I used VASP with rSCAN to calculate the density of states near the Fermi level and Fermi velocity of 10 crystals of space group P4/mmm. The table collects the results.

```
crystal	DOS within 0.2 eV of the Fermi level (states/eV per atom)	mean Fermi velocity (×10⁵ m/s)
Sc2PBr	1.147	2.74
NbRu	1.117	4.81
CoNiW2	0.850	3.38
ReMo3	0.808	5.55
ReW3	0.609	5.80
FeAg	0.603	5.42
AuSn	0.421	12.44
InAu	0.368	11.83
TaNbC2	0.324	8.86
AlCu3	0.287	10.57
```

Where the Fermi velocity is higher, the density of states near the Fermi level tends to be lower. The tendency does not hold for AuSn and TaNbC2. The Fermi velocity of AuSn is higher (12.44 ×10⁵ m/s against 8.86 ×10⁵ m/s), but its density of states near the Fermi level (0.421 states/eV per atom) is higher than that of TaNbC2 (0.324 states/eV per atom).